# Computed band gap and surface energy, films that contain cadmium

Listed below are 16 films that contain cadmium with their band gap and surface energy. All values were calculated with PBE, using VASP.

| crystal | crystal structure | film | band gap (eV) | surface energy (J/m²) |
|---|---|---|---|---|
| CdHg4Se5(100) | I-4m2 | 4.4 Å | 1.2 | 0.11 |
| Cd3Te2S(100) | I-4m2 | 4.5 Å | 1.6 | 0.18 |
| Cd5TeSe4(100) | I-4m2 | 4.5 Å | 1.6 | 0.20 |
| Mg2Cd2TeSe3(11-20) | P3m1 | 4.4 Å | 2.5 | 0.24 |
| ZnCdHg2S4(010) | Cm | 6.2 Å | 1.4 | 0.27 |
| In3Cd(0001) | P6_3/mmc | 13.5 Å | 0.0 | 0.31 |
| BaCd2P2(10-11) | P-3m1 | 6.9 Å | 1.1 | 0.34 |
| MgCd3(0001) | P6_3/mmc | 10.1 Å | 0.0 | 0.35 |
| CdS(110) | zinc blende | 18.7 Å | 1.3 | 0.35 |
| CdSnBiP(11-20) | R3m | 6.7 Å | 0.0 | 0.41 |
| Ba3Cd2Sb4(010) | C2/m | 9.9 Å | 0.0 | 0.52 |
| SmCd(110) | CsCl type | 5.5 Å | 0.0 | 0.64 |
| MgCd2O3(11-20) | P3m1 | 7.0 Å | 1.1 | 0.75 |
| La2CdCu2(100) | Cmmm | 8.7 Å | 0.0 | 0.95 |
| Cd2SiO4(010) | Pbam | 4.9 Å | 0.4 | 1.12 |
| Mg2CdO3(10-10) | P-3m1 | 10.8 Å | 0.0 | 2.17 |

- The surface energy ranges from 0.11 J/m² for CdHg4Se5(100) to 2.17 J/m² for Mg2CdO3(10-10).
- Crystals with a larger band gap mostly have a lower surface energy.
- MgCd2O3(11-20) and In3Cd(0001) are an exception. The band gap of MgCd2O3(11-20), 1.1 eV, exceeds that of In3Cd(0001), 0.0 eV, yet the surface energy of MgCd2O3(11-20) is higher: 0.75 J/m² against 0.31 J/m².
- The same holds for Cd2SiO4(010) compared with MgCd3(0001). The band gap of Cd2SiO4(010), 0.4 eV, is larger than the 0.0 eV of MgCd3(0001), yet its surface energy, 1.12 J/m², is higher than 0.35 J/m².